### Band gaps for a set of crystals that contain magnesium

The band gaps of 10 crystals that contain magnesium were obtained from LDA calculations run in CP2K, and the results are tabulated here. The calculations used structures previously relaxed with PBEsol. Unlike the other columns, the mean atomic mass followed directly from the chemical formula.

```
crystal                mean atomic mass (u)  band gap (eV)
Mg2TiO4 (spinel)                       22.9            4.4
Mg4ZnO5 (Immm)                         24.3            3.0
MgGeO3 (C2/m)                          29.0            2.3
CaMgGe (half-Heusler)                  45.7            0.7
MgHgS2 (P3m1)                          72.3            0.6
Ca2Mg3CdSb4 (Cm)                       75.3            0.6
Mg2SiSnN4 (Pm)                         31.4            0.2
MgSnN2 (P3m1)                          42.8            0.0
MgB12C2 (R-3m)                         11.9            0.0
CaMg9Fe2 (P6/mmm)                      30.9            0.0
```

Splitting the table into the 3 crystals that contain oxygen and the rest gave mean band gaps of 3.2 eV and 0.3 eV. Within this table, no clear connection was found between the mean atomic mass of a crystal and its band gap.